# Table of effective electron mass and density for crystals of three elements

Calculations with PBE in VASP gave the effective electron mass and density of 9 crystals of three elements. These values are collected in the table.

```
crystal   structure  electron mass (mₑ)  density (g/cm³)
GaIn3O6          Cm                0.17             6.38
Mg4CBr4      I4/mmm                0.13             3.91
ZrHfSe4      P4/nbm                0.56             6.73
Y2InN3         Immm                0.38             6.51
MnZnF4       I4_1/a                0.46             4.45
Na4BrF3       Pm-3m                0.48             2.69
AlGa2As3      I-4m2                0.04             4.57
HgPb3Se4       R-3m                0.20             8.27
Zn2SnO3      P6_3mc                0.45             5.66
```

For ZrHfSe4, the effective electron mass is 0.56 mₑ. No other crystal here reaches that. At the other end stands AlGa2As3, with 0.04 mₑ. Knowing the density of a crystal in this table says little about its effective electron mass.